Table 1 lists the lattice parameter a, band gap, density and formation energy of 8 crystals of space group P-43m that contain selenium, calculated at the LDA level with VASP 6.6.1.

```json
[
  {"crystal": "Hg4Te3Se", "a (Å)": 6.36, "band gap (eV)": 0.0, "density (g/cm³)": 8.1, "formation energy (eV/atom)": -0.145},
  {"crystal": "Cd4Te3Se", "a (Å)": 6.32, "band gap (eV)": 0.5, "density (g/cm³)": 6.0, "formation energy (eV/atom)": -0.393},
  {"crystal": "Zn4Te3Se", "a (Å)": 5.90, "band gap (eV)": 1.0, "density (g/cm³)": 5.8, "formation energy (eV/atom)": -0.443},
  {"crystal": "ZnCd3Se4", "a (Å)": 5.91, "band gap (eV)": 0.6, "density (g/cm³)": 5.8, "formation energy (eV/atom)": -0.560},
  {"crystal": "Mg4Te3Se", "a (Å)": 6.25, "band gap (eV)": 2.1, "density (g/cm³)": 3.8, "formation energy (eV/atom)": -0.928},
  {"crystal": "Pb4Te3Se", "a (Å)": 7.03, "band gap (eV)": 0.2, "density (g/cm³)": 6.2, "formation energy (eV/atom)": -0.090},
  {"crystal": "Hg4SeS3", "a (Å)": 5.90, "band gap (eV)": 0.0, "density (g/cm³)": 7.9, "formation energy (eV/atom)": -0.229},
  {"crystal": "Hg4Se3S", "a (Å)": 6.02, "band gap (eV)": 0.0, "density (g/cm³)": 8.1, "formation energy (eV/atom)": -0.201}
]
```

Across the table, density and band gap broadly move in opposite directions. For Zn4Te3Se 1.0 eV, Cd4Te3Se 0.5 eV, Hg4Te3Se 0.0 eV, each step down the group lowers the band gap. The 3 crystals that contain mercury have a mean band gap of 0.0 eV, compared with 0.9 eV for the rest.